Elastic constant C44, elastic constant C13 and mean nearest-neighbour distance of crystals of four elements

Here 19 crystals of four elements appear with their elastic constant C44, elastic constant C13 and mean nearest-neighbour distance, each computed with PET-OMat-S using UPET.

| crystal | structure | C44 (GPa) | C13 (GPa) | mean nearest-neighbour distance (Å) |
|---|---|---|---|---|
| Y4MgScIr2 | R-3m | 23 | 59.2 | 3.06 |
| Cd2HgTe2S | P3m1 | 13 | 25.0 | 2.72 |
| Hf2SiGeS2 | P-4m2 | 78 | 76.4 | 2.63 |
| Mn2NiPdSb2 | P-62m | 10 | 72.2 | 2.63 |
| MnRhBiAs | P3m1 | 36 | 67.0 | 2.60 |
| HfTiSbP | P6_3mc | 104 | 88.0 | 2.59 |
| Mn2CoAgSb2 | R3m | 36 | 63.7 | 2.55 |
| CoNi4Pd2Pt | P4mm | 107 | 154.6 | 2.52 |
| Al3Ga2SbAs4 | I-4m2 | 46 | 43.1 | 2.51 |
| Y2ZnSnS6 | P-6m2 | 32 | 57.8 | 2.50 |
| KSbSO2 | P4mm | 26 | 29.6 | 2.24 |
| NbMoCN | P3m1 | 190 | 209.0 | 2.21 |
| Be3CdSe2S2 | R3m | 31 | 38.3 | 2.20 |
| Cr2WMoN4 | P3m1 | 176 | 150.6 | 2.08 |
| HfTiVN3 | I4mm | 93 | 108.6 | 2.07 |
| Y3Al2GaN6 | P3m1 | 27 | 104.2 | 2.02 |
| Li2NbBiO6 | R3 | 68 | 68.6 | 1.99 |
| Ti2TaSiC4 | P3m1 | 66 | 141.1 | 1.99 |
| Sc2CuSiN4 | P-6m2 | 51 | 135.1 | 1.96 |

A higher elastic constant C13 tends to go with a higher elastic constant C44. Mn2NiPdSb2 and Al3Ga2SbAs4 go against this tendency: Mn2NiPdSb2 has the higher elastic constant C13 (72.2 GPa against 43.1 GPa), yet its elastic constant C44 is lower (10 GPa against 46 GPa).

The elastic constant C13 ranges from 25.0 GPa for Cd2HgTe2S to 209.0 GPa for NbMoCN. We split the table: the 5 crystals that contain nitrogen average 141.5 GPa in elastic constant C13, the others 70.3 GPa.